For 17 point defects in crystals that contain tellurium, change in volume per atom and maximum gap near the Fermi level were computed with GPAW at the PBE+D3(BJ) level and are collected below.

| crystal | crystal structure | defect | change in volume (%) | max. gap near the Fermi level (eV) |
|---|---|---|---|---|
| Mo2TeS3 | Cm | Se-doped, cell of 24 atoms | −1.4 | 0.65 |
| Ga3Te2Se | Cm | 12.5% As | −2.9 | 0.56 |
| Ga4TeSe3 | P3m1 | Al-doped, cell of 32 atoms | 0.1 | 0.47 |
| WMoTe2S2 | P3m1 | Se-doped, cell of 24 atoms | 1.1 | 0.43 |
| GaInTeSe | R3m | Sb-doped, −2.4% biaxial strain in the (0001) plane, cell of 28 atoms | −1.4 | 0.42 |
| WMoTe2Se2 | P3m1 | V-doped, cell of 24 atoms | −0.6 | 0.37 |
| GaIn3TeSe3 | P3m1 | I-doped, cell of 32 atoms | 0.4 | 0.36 |
| W4Te3Se5 | P3m1 | 11.1% I | −0.1 | 0.35 |
| W2TeS3 | P3m1 | Br-doped, cell of 24 atoms | 1.2 | 0.32 |
| W2TeSe3 | Pmn2_1 | 16.7% I | 3.3 | 0.29 |
| MoTeSe | P-6m2 | Sb-doped, cell of 24 atoms | −0.1 | 0.27 |
| BiSbTeSe2 | R3m | 25% As | −3.2 | 0.24 |
| Ga2BiSbTe6 | P1 | As-doped, cell of 30 atoms | −2.7 | 0.24 |
| Bi3Te2Se | P3m1 | 25% S | −0.6 | 0.24 |
| Ga2TeSe | R3m | Sn-doped, cell of 28 atoms | 1.3 | 0.23 |
| MoTe4Br | P-1 | Cl-doped, cell of 24 atoms | −1.0 | 0.22 |
| Al4TeSeS2 | P3m1 | 25% Zn | −1.2 | 0.22 |

On average, maximum gap near the Fermi level is 0.24 eV for the 3 crystals that contain bismuth and 0.37 eV for the rest. Within this table, maximum gap near the Fermi level gives little indication of change in volume per atom.